# Calculated distance to the site's neighbours and change in volume per atom of point defects in crystals that contain gallium

Below, the distance to the site's neighbours and change in volume per atom are listed for 10 point defects in crystals that contain gallium. These values were obtained from calculations with SevenNet-l3i5 in SevenNet 0.13.0.

| crystal | crystal structure | defect | mean distance to neighbours (Å) | change in volume (%) |
|---|---|---|---|---|
| Ga2Se3 | Cc | Ge-doped, cell of 30 atoms | 2.4660 | 0.64 |
| GaCuSe2 | I-42d | Ag-doped, cell of 32 atoms | 2.6075 | 1.73 |
| Be2GaCuSe4 | I-42m | Ag-doped, cell of 32 atoms | 2.5817 | 1.95 |
| GaAs | wurtzite | Ni-doped, cell of 36 atoms | 2.3039 | −1.55 |
| GaIn2As3 | P3m1 | 16.7% Te | 2.9619 | 5.57 |
| GaCuO2 | Pna2_1 | Al-doped, cell of 32 atoms | 1.7997 | −1.05 |
| YSc4GaN6 | P2/m | O-doped, cell of 24 atoms | 2.3516 | 0.34 |
| AlGa5P3N3 | P3m1 | C-doped, cell of 48 atoms | 2.0171 | −0.28 |
| GaP | wurtzite | C-doped, cell of 36 atoms | 2.0532 | −3.27 |
| GaIn5As6 | Pm | Zn-doped, cell of 24 atoms | 2.5046 | −2.22 |

Of all crystals listed, GaIn2As3 with 16.7% Te has the largest change in volume per atom, at 5.57 %, and C-doped GaP the smallest, at −3.27 %. Where the distance to the site's neighbours is larger, the change in volume per atom is mostly larger too. Against this tendency, Zn-doped GaIn5As6 has a larger distance to the site's neighbours than C-doped AlGa5P3N3 (2.5046 Å against 2.0171 Å) and still a smaller change in volume per atom (−2.22 % against −0.28 %). A further exception is found for C-doped GaP and Al-doped GaCuO2: C-doped GaP has the larger distance to the site's neighbours (2.0532 Å against 1.7997 Å), yet its change in volume per atom is smaller than that of Al-doped GaCuO2 (−3.27 % against −1.05 %).